# Elastic constant C13, elastic constant C44 and lattice thermal conductivity at 300 K of crystals of space group R3m

Below are 9 crystals of space group R3m. Their elastic constant C13, elastic constant C44 and lattice thermal conductivity at 300 K were calculated with PBEsol. The program was the unnamed code.

| crystal | C13 (GPa) | C44 (GPa) | lattice thermal conductivity at 300 K (W/(m K)) |
|---|---|---|---|
| Cd5Te2Se2S | 33.6 | 13 | 3.7 |
| ZnCd4Te3Se2 | 31.7 | 13 | 3.6 |
| Cd5Se4S | 38.2 | 14 | 6.8 |
| In4SbAs2P | 31.3 | 22 | 10.1 |
| Zn5Te2Se2S | 35.1 | 23 | 8.6 |
| Al5Sb4As | 30.8 | 27 | 26.6 |
| Ga7Sb6As | 26.8 | 29 | 17.8 |
| GaIn6P7 | 38.9 | 30 | 33.9 |
| AlGa3InAs5 | 33.7 | 33 | 16.8 |

For these crystals, knowing the elastic constant C13 does not help to guess the elastic constant C44. The highest elastic constant C13 in the table belongs to GaIn6P7, at 38.9 GPa. The lowest belongs to Ga7Sb6As, at 26.8 GPa.

Averaged over the 3 crystals that contain antimony, the elastic constant C13 is 29.6 GPa. Averaged over the others, it is 35.2 GPa. Cd5Te2Se2S and AlGa3InAs5 have nearly the same elastic constant C13: 33.6 GPa and 33.7 GPa. Their elastic constants C44 differ clearly: 13 GPa and 33 GPa.